The table lists 12 films that contain carbon with their density of states near the Fermi level, surface energy and work function. All values were calculated with r2SCAN in GPAW.

<table>
<tr><th>crystal</th><th>crystal structure</th><th>film</th><th>DOS within 0.2 eV of the Fermi level (states/eV per atom)</th><th>surface energy (J/m²)</th><th>work function (eV)</th></tr>
<tr><td>TiTaC(11-20)</td><td>P3m1</td><td>7.6 Å</td><td>0.656</td><td>3.1</td><td>3.3</td></tr>
<tr><td>HfNbC2(11-20)</td><td>P-6m2</td><td>9.6 Å</td><td>0.602</td><td>3.5</td><td>3.7</td></tr>
<tr><td>VC(001)</td><td>rock salt</td><td>10.3 Å</td><td>0.559</td><td>1.3</td><td>4.2</td></tr>
<tr><td>TiMoC2(11-20)</td><td>R-3m</td><td>6.1 Å</td><td>0.495</td><td>3.1</td><td>4.1</td></tr>
<tr><td>Ta3NbC4(010)</td><td>C2/m</td><td>7.9 Å</td><td>0.445</td><td>3.4</td><td>3.9</td></tr>
<tr><td>TaAlSiC(11-20)</td><td>R3m</td><td>6.1 Å</td><td>0.405</td><td>1.9</td><td>4.1</td></tr>
<tr><td>YC2(001)</td><td>I4/mmm</td><td>9.2 Å</td><td>0.361</td><td>1.2</td><td>4.3</td></tr>
<tr><td>HfTaC2(11-20)</td><td>R-3m</td><td>6.4 Å</td><td>0.358</td><td>3.6</td><td>3.7</td></tr>
<tr><td>GeC(001)</td><td>rock salt</td><td>10.8 Å</td><td>0.303</td><td>0.8</td><td>4.6</td></tr>
<tr><td>Si2GeSnC2(11-20)</td><td>P3m1</td><td>5.2 Å</td><td>0.295</td><td>1.0</td><td>4.8</td></tr>
<tr><td>HfTiCN(110)</td><td>P4/mmm</td><td>8.8 Å</td><td>0.217</td><td>1.6</td><td>3.0</td></tr>
<tr><td>TiC(001)</td><td>rock salt</td><td>10.7 Å</td><td>0.133</td><td>1.8</td><td>4.6</td></tr>
</table>

HfTaC2(11-20) has the highest surface energy in the table, at 3.6 J/m². GeC(001) has the lowest surface energy, at 0.8 J/m². Compare the work function with the surface energy. In most cases the crystal whose work function is larger has the lower surface energy. Ta3NbC4(010) is an exception. Its work function is larger than that of HfTiCN(110) (3.9 eV against 3.0 eV). Yet its surface energy is higher: 3.4 J/m² against 1.6 J/m². For the 4 crystals that contain tantalum, the surface energy averages 3.0 J/m². For all the others it averages 1.8 J/m².